This page gathers density, volume per atom and density of states near the Fermi level for 7 crystals of three elements. None of these numbers are measured. They come from r2SCAN calculations run in VASP.

\begin{tabular}{lrrrr}
\hline
crystal & structure & density (g/cm³) & volume per atom (Å³) & DOS within 0.2 eV of the Fermi level (states/eV per atom) \\
\hline
Ta2SiGe & Pmc2\_1 & 12.090 & 15.88 & 0.6 \\
InIrP & half-Heusler & 10.048 & 18.62 & 0.5 \\
Ta2Al5Pt & P4/mmm & 9.078 & 15.82 & 0.8 \\
Hg2TeS & R3m & 7.571 & 30.75 & 0.1 \\
Ti2Al5Pt & P2 & 5.654 & 15.63 & 0.5 \\
GeSnC & P3m1 & 5.365 & 20.98 & 0.4 \\
TiSnS4 & Cmmm & 3.807 & 21.43 & 0.1 \\
\hline
\end{tabular}

The volume per atom ranges from 15.63 Å³ for Ti2Al5Pt up to 30.75 Å³ for Hg2TeS. If you compare pairs of crystals, the one with the higher density of states near the Fermi level mostly has the smaller volume per atom. Compare Ta2SiGe with Ti2Al5Pt: Ta2SiGe has a higher density of states near the Fermi level (0.6 states/eV per atom versus 0.5 states/eV per atom), and still its volume per atom of 15.88 Å³ is larger than the 15.63 Å³ of Ti2Al5Pt.